# Density of states near the Fermi level and Fermi velocity computed for crystals of the CsCl type

The table below lists the density of states near the Fermi level and Fermi velocity of 10 crystals of the CsCl type, calculated with r2SCAN in VASP. The crystal structures were relaxed beforehand with PBE. The mean atomic mass is not a result of the calculations. It follows directly from the chemical formula.

| crystal | mean atomic mass (u) | DOS within 0.2 eV of the Fermi level (states/eV per atom) | mean Fermi velocity (×10⁵ m/s) |
|---|---|---|---|
| SmCd | 131.4 | 3.69 | 0.99 |
| TiNi | 53.3 | 1.28 | 3.56 |
| RhGe | 87.8 | 1.11 | 3.65 |
| CuRh | 83.2 | 0.76 | 4.46 |
| CoPt | 127.0 | 0.77 | 4.57 |
| MnNi | 56.8 | 0.49 | 4.81 |
| NiGe | 65.7 | 0.49 | 6.67 |
| TaW | 182.4 | 0.73 | 6.79 |
| PtGe | 133.9 | 0.46 | 8.39 |
| SiPb | 117.6 | 0.58 | 12.55 |

Reading down the density of states near the Fermi level column, the highest value is that of SmCd, 3.69 states/eV per atom, and the lowest value is that of PtGe, 0.46 states/eV per atom. Crystals with a higher Fermi velocity tend to have a lower density of states near the Fermi level. An exception: TaW has a higher Fermi velocity than MnNi (6.79 ×10⁵ m/s and 4.81 ×10⁵ m/s), but the density of states near the Fermi level of TaW, 0.73 states/eV per atom, is higher than that of MnNi, 0.49 states/eV per atom.